### Maximum atomic spin moment and gap between filled and empty levels across point defects in crystals that contain lanthanum

The table below lists the calculated maximum atomic spin moment and gap between filled and empty levels of 6 point defects in crystals that contain lanthanum. All values were obtained with HSE06 in the unnamed code. Before these calculations, the structures were relaxed with a different method, PBE.

```
crystal    crystal structure                                                                  defect  max. spin moment of an atom (μB)  gap between filled and empty levels (eV)
LaGd3O6                   Pm                                               N-doped, cell of 30 atoms                               6.9                                     2.341
La2LuYO6                  Pm                                               N-doped, cell of 40 atoms                               0.7                                     2.317
La2O3                  P-3m1                                              As-doped, cell of 30 atoms                               0.5                                     0.000
LaYTa2O8                  C2                                              Zr-doped, cell of 48 atoms                               0.4                                     0.914
LaCuO2                  R-3m  Cu vacancy, −1.5% biaxial strain in the (0001) plane, cell of 27 atoms                               0.2                                     0.000
La2SbClF2               P4mm                                             F vacancy, cell of 23 atoms                               0.0                                     0.449
```

As a rule, though not without exceptions, the maximum atomic spin moment rises with the gap between filled and empty levels. One departure from the rule concerns the F vacancy in La2SbClF2 and As-doped La2O3. Although the F vacancy in La2SbClF2 has the larger gap between filled and empty levels (0.449 eV, compared with 0.000 eV), its maximum atomic spin moment of 0.0 μB is smaller than the 0.5 μB of As-doped La2O3.